### Distance to the site's neighbours and change in volume per atom for a set of arsenic-doped crystals that contain germanium

Listed below are the distance to the site's neighbours and change in volume per atom of 12 arsenic-doped crystals that contain germanium, as calculated with PBEsol in VASP 6.6.1.

| crystal | crystal structure | defect | mean distance to neighbours (Å) | change in volume (%) |
|---|---|---|---|---|
| Si2GeSnC2 | I-4m2 | As-doped, cell of 30 atoms | 1.997 | −1.7 |
| Si4GeC3 | Amm2 | As-doped, cell of 32 atoms | 2.266 | −1.1 |
| Si4Ge2SnC3 | P3m1 | As-doped, cell of 30 atoms | 2.318 | 5.1 |
| Si7Ge | Pmm2 | As-doped, cell of 32 atoms | 2.424 | −0.3 |
| Si2Ge | Cm | As-doped, cell of 24 atoms | 2.458 | 0.3 |
| SiGe3 | P-4m2 | As-doped, cell of 32 atoms | 2.506 | 1.2 |
| Pd6SiGe2 | P-6 | As-doped, cell of 27 atoms | 2.532 | 0.1 |
| Si5GeSn2 | Cmm2 | As-doped, cell of 32 atoms | 2.565 | 0.5 |
| YAl2Ge2 | P-3m1 | As-doped, cell of 30 atoms | 2.567 | 0.3 |
| Ti2Si3Ge | C222_1 | As-doped, cell of 24 atoms | 2.851 | −0.2 |
| Ta6SiGe | Pm-3 | As-doped, cell of 32 atoms | 2.870 | 0.2 |
| Ti3GeC2 | P6_3/mmc | As-doped, cell of 48 atoms | 2.890 | −0.1 |

The largest distance to the site's neighbours in the table belongs to As-doped Ti3GeC2, at 2.890 Å, and the smallest to As-doped Si2GeSnC2, at 1.997 Å. In this table, change in volume per atom and distance to the site's neighbours show no clear relation.